This section records the density and elastic constant C33 calculated for 10 crystals that contain barium. All values came from PET-MAD-S 1.6 calculations carried out in UPET.

| crystal | density (g/cm³) | C33 (GPa) |
|---|---|---|
| BaMgCl2F2 (R-3m) | 3.361 | 8 |
| BaCa2F6 (P-3m1) | 3.932 | 124 |
| BaZrS3 (P6_3/mmc) | 4.186 | 119 |
| BaHfSiCl (R3m) | 5.913 | 72 |
| BaCd2As2 (P-3m1) | 6.142 | 81 |
| BaCuTe2 (P4/nmm) | 6.146 | 63 |
| BaCaW2O8 (I-4) | 6.250 | 104 |
| Ba2Ag2SeC (P-6m2) | 6.296 | 40 |
| BaPb2As2 (P-3m1) | 7.109 | 51 |
| Ba2Hf2H3N3 (P-4m2) | 7.516 | 182 |

Of the crystals in the table, Ba2Hf2H3N3 had the highest density, at 7.516 g/cm³, and BaMgCl2F2 the lowest, at 3.361 g/cm³. Knowing the density of a crystal in this table gave little indication of its elastic constant C33.